For 13 vanadium-doped crystals I calculated the substitution energy and distance to the site's neighbours with SevenNet-0, using SevenNet, and collected the results in the table below.

| crystal | crystal structure | defect | substitution energy (eV) | mean distance to neighbours (Å) |
|---|---|---|---|---|
| Si3N4 | I-43d | V-doped, cell of 28 atoms | 1.7 | 1.8684 |
| ZrCr3Al2C2 | P3m1 | V-doped, cell of 32 atoms | -0.7 | 1.9986 |
| NbN | WC type | V-doped, cell of 36 atoms | 0.6 | 2.2202 |
| ZrHfN2 | P-6m2 | V-doped, cell of 36 atoms | 1.9 | 2.2656 |
| ZrN | I4/mmm | V-doped, +3% biaxial strain in the (001) plane, cell of 32 atoms | 2.4 | 2.3101 |
| TaNbP2 | P-6m2 | V-doped, cell of 36 atoms | 0.3 | 2.4802 |
| Cs2PtBr6 | Fm-3m | V-doped, cell of 36 atoms | -2.2 | 2.4950 |
| Pt4Se7S | – | V-doped, sheet, cell of 24 atoms | -1.1 | 2.5120 |
| MoSi2 | Fmmm | V-doped, +0.75% biaxial strain in the (110) plane, cell of 27 atoms | 0.4 | 2.5984 |
| CdTe | wurtzite | V-doped, cell of 36 atoms | 0.9 | 2.6697 |
| WMo | Pmm2 | V-doped, cell of 32 atoms | -0.5 | 2.7099 |
| W2B | I4/mcm | V-doped, cell of 24 atoms | -0.4 | 2.7527 |
| TiPt3 | P6_3/mmc | V-doped, cell of 32 atoms | 1.7 | 2.7832 |

In this table I can't see any clear relation between substitution energy and distance to the site's neighbours. These are neutral defects, with energies given for exchange of atoms with the pure elements.